## Calculated lattice parameter a, density, band gap and formation energy for crystals of space group Pm that contain iodine

The table lists the lattice parameter a, density, band gap and formation energy of 13 crystals of space group Pm that contain iodine, calculated with PBE+D3(BJ) in GPAW 26.7.0.

```
crystal      a (Å)  density (g/cm³)  band gap (eV)  formation energy (eV/atom)
Ti2I2BrCl3  6.3537            3.905          0.000                       -1.47
Sb4SeS3I4   8.4781            5.527          1.414                       -0.54
Bi4Se3SI4   8.6160            7.101          1.464                       -0.60
CdGeI4      7.2933            5.430          1.832                       -0.77
Mg2CdHgI8   8.6616            4.788          1.913                       -1.01
ScNbP2I2    6.3360            4.679          0.560                       -0.77
As4Se3SI4   8.4502            5.387          0.990                       -0.33
HfSnP2I2    6.0935            6.125          0.000                       -0.49
WMoAs2I2    6.1267            8.440          0.000                        0.00
Hf2I3Br3    6.8409            6.055          0.000                       -1.38
Ti2I3Cl3    6.3304            4.117          0.000                       -1.41
Sb4Se3SI4   8.5849            5.784          1.298                       -0.50
TaPtAs2I2   6.1654            8.661          0.000                       -0.24
```

Crystals with a larger lattice parameter a mostly have a larger band gap as well. The tendency does not hold for Sb4Se3SI4 and CdGeI4. Although the lattice parameter a of Sb4Se3SI4 is larger (8.5849 Å against 7.2933 Å), its band gap is smaller (1.298 eV against 1.832 eV). The comparison of Hf2I3Br3 and ScNbP2I2 gives one more exception. For Hf2I3Br3, the lattice parameter a is 6.8409 Å and the band gap is 0.000 eV, while for ScNbP2I2 they are 6.3360 Å and 0.560 eV, so here the larger lattice parameter a comes with a band gap that is smaller. The 4 crystals that contain selenium have a mean band gap of 1.292 eV, while the others have one of 0.478 eV.